The table below collects the calculated shear modulus, density and elastic constant C11 of 11 crystals of space group P4/mmm that contain nitrogen, obtained with MACE-MPA-0 in MACE 0.3.16.

| crystal | shear modulus (GPa) | density (g/cm³) | C11 (GPa) |
|---|---|---|---|
| Mg6Zn2BN | 30.16 | 2.990 | 114.38 |
| YSc2AlN4 | 122.66 | 4.562 | 332.52 |
| Ba3CaN2O | 22.31 | 4.734 | 73.80 |
| La2PN | 52.15 | 5.773 | 158.47 |
| ZrTiN2 | 124.89 | 6.234 | 417.26 |
| NbCr3N4 | 53.48 | 6.659 | 271.24 |
| MnFe3N | 100.97 | 7.435 | 319.17 |
| Cr6IrRuN2 | 109.19 | 9.730 | 431.97 |
| HfNbMo2N4 | 50.97 | 9.746 | 429.67 |
| HfVCN | 162.41 | 9.846 | 453.77 |
| TiTaCN | 177.49 | 10.236 | 566.76 |

Of the crystals listed, TiTaCN has the highest density, 10.236 g/cm³, and Mg6Zn2BN the lowest, 2.990 g/cm³. Crystals with a higher density mostly have a higher elastic constant C11 as well.

For La2PN, the density of 5.773 g/cm³ exceeds the 4.562 g/cm³ of YSc2AlN4, yet its elastic constant C11 is lower, 158.47 GPa against 332.52 GPa, contrary to the trend. Another counterexample involves MnFe3N and ZrTiN2. The density of MnFe3N is higher, at 7.435 g/cm³ against 6.234 g/cm³ for ZrTiN2, whereas its elastic constant C11, 319.17 GPa, is lower than that of ZrTiN2, 417.26 GPa.